Here I collect 18 point defects in crystals that contain molybdenum together with their distance to the site's neighbours and density of states near the Fermi level. All values come from my own r2SCAN+D3(BJ) calculations in the unnamed plane-wave code.

```
crystal      crystal structure                      defect  mean distance to neighbours (Å)  DOS within 0.4 eV of the Fermi level (states/eV per atom)
TaMo3Se2S6                  Pm  Br-doped, cell of 24 atoms                            2.615                                                       0.15
GaMo2C                P6_3/mmc  Cd-doped, cell of 32 atoms                            2.942                                                       0.53
MoTe2                   P2_1/m                    12.5% As                            2.634                                                       0.36
TaW2MoS8                  Pmm2   P-doped, cell of 24 atoms                            2.429                                                       0.23
TaWMoS6                   P3m1   N-doped, cell of 36 atoms                            2.009                                                       0.26
NbMoS4                      Cm  Bi-doped, cell of 36 atoms                            2.990                                                       0.37
W2Mo2Te5Se3                 Pm                      10% Sb                            2.739                                                       0.31
NbW2MoS8                  Pmm2  Br-doped, cell of 48 atoms                            2.594                                                       0.19
W3MoTe4S4                   Pm   P-doped, cell of 24 atoms                            2.410                                                       0.23
Mo3Ge                    Pm-3n                     16.7% W                            2.856                                                       0.47
Ga2Mo2C               P6_3/mmc                       25% V                            2.016                                                       0.44
TiMo3Te2Se6               Imm2  As-doped, cell of 24 atoms                            2.509                                                       0.54
Mo                         bcc  Ag-doped, cell of 32 atoms                            2.784                                                       0.61
TiTaMo2S8                 Pmm2   P-doped, cell of 48 atoms                            2.320                                                       0.38
MoN                    WC type  As-doped, cell of 36 atoms                            2.385                                                       0.50
ReWMo2Se8                 Imm2                     6.25% P                            2.415                                                       0.22
ZrMoN2                   P-6m2   C-doped, cell of 36 atoms                            2.269                                                       0.43
Nb2WMoS8                  Pmm2   P-doped, cell of 24 atoms                            2.428                                                       0.44
```

I can make out no clear relation between distance to the site's neighbours and density of states near the Fermi level in this table. With 2.429 Å and 2.428 Å, P-doped TaW2MoS8 and P-doped Nb2WMoS8 are almost equal in distance to the site's neighbours. Their density of states near the Fermi level, however, is 0.23 states/eV per atom and 0.44 states/eV per atom.